We take 6 films with (11-20) faces and compare their minimum direct gap, ionisation energy and electron affinity, calculated with WC using PySCF. The crystal structures were relaxed beforehand with r2SCAN, a different method from the one used here.

```
crystal          crystal structure    film  minimum direct gap (eV)  ionisation energy (eV)  electron affinity (eV)
Al2InAs3(11-20)               P3m1   6.2 Å                     0.55                     5.2                   4.714
AlBSb2(11-20)                  R3m   8.0 Å                     0.69                     4.8                   4.343
CdHgTeSe(11-20)               P3m1   9.1 Å                     1.10                     5.4                   4.285
AlTlAsP(11-20)                P3m1  10.3 Å                     0.72                     4.9                   4.260
Al2SbAs(11-20)                 R3m   8.4 Å                     1.28                     5.0                   4.095
Cd2TeS(11-20)                  R3m   6.5 Å                     1.55                     5.5                   3.918
```

Cd2TeS(11-20) has the largest minimum direct gap in the table, 1.55 eV, while Al2InAs3(11-20) has the smallest, 0.55 eV. As the electron affinity goes up, the minimum direct gap mostly goes down. Compare CdHgTeSe(11-20) and AlTlAsP(11-20). The electron affinity of CdHgTeSe(11-20) is larger (4.285 eV against 4.260 eV), but its minimum direct gap is larger (1.10 eV against 0.72 eV).